The densities of states near the Fermi level of crystals of space group P-62m

We look at the densities of states near the Fermi level of 10 crystals of space group P-62m. The numbers are calculated, not measured. The method is LDA (VWN), and the program is FLEUR MaX-R8.1. Structure relaxation was done separately, with r2SCAN. Unlike the other columns, the mean atomic mass is not computed. It is taken from the formula.

\begin{tabular}{lrr}
\hline
crystal & mean atomic mass (u) & DOS within 0.2 eV of the Fermi level (states/eV per atom) \\
\hline
Pd2Si & 80.31 & 0.214 \\
ScHf5 & 156.23 & 0.700 \\
TiRuGe & 73.86 & 0.639 \\
LiHf5 & 149.90 & 1.149 \\
Hf5Ta & 178.90 & 1.223 \\
TiWGe & 101.45 & 0.889 \\
Pt2Si & 139.41 & 0.206 \\
HfMoSi & 100.84 & 1.045 \\
TiPdGe & 75.64 & 0.557 \\
ZrO & 53.61 & 0.058 \\
\hline
\end{tabular}

The mean atomic mass and the density of states near the Fermi level tend to go together. A higher mean atomic mass mostly comes with a higher density of states near the Fermi level. Pt2Si and TiRuGe do not fit the tendency. Pt2Si has a higher mean atomic mass (139.41 u, against 73.86 u for TiRuGe). Its density of states near the Fermi level is lower all the same (0.206 states/eV per atom, against 0.639 states/eV per atom). Likewise, compare ScHf5 with HfMoSi. The mean atomic mass of ScHf5 is 156.23 u, and that of HfMoSi is 100.84 u. The higher mean atomic mass belongs to ScHf5. The density of states near the Fermi level of ScHf5 is nevertheless lower, with 0.700 states/eV per atom against 1.045 states/eV per atom. The range of the density of states near the Fermi level runs from 0.058 states/eV per atom for ZrO to 1.223 states/eV per atom for Hf5Ta. Consider the 4 crystals that contain hafnium. Their density of states near the Fermi level averages 1.029 states/eV per atom. For all other crystals, the average is 0.427 states/eV per atom.